## Crystals of three elements, calculated densities of states near the Fermi level

Listed below are 8 crystals of three elements with their densities of states near the Fermi level, as computed with r2SCAN in VASP 6.6.1. These calculations used structures relaxed in advance with PBE. Unlike the other columns, the mean atomic mass is obtained directly from the formula and not from the calculations.

```
crystal                    DOS within 0.2 eV of the Fermi level (states/eV per atom)  mean atomic mass (u)
BaTaO3 (cubic perovskite)                                                       0.25                    73
InCu2Sb (P-6m2)                                                                 0.30                    91
TaSiC2 (P6_3mc)                                                                 0.33                    58
HfTiN2 (Pmmn)                                                                   0.36                    64
Al4CuRu (R-3m)                                                                  0.36                    45
TiCo6W (P-6m2)                                                                  0.85                    73
HfNbO4 (R-3m)                                                                   1.00                    56
TiCuSb (P6_3/mmc)                                                               1.11                    78
```

For these crystals, the density of states near the Fermi level and the mean atomic mass appear unrelated. The density of states near the Fermi level is highest for TiCuSb, at 1.11 states/eV per atom, and lowest for BaTaO3, at 0.25 states/eV per atom.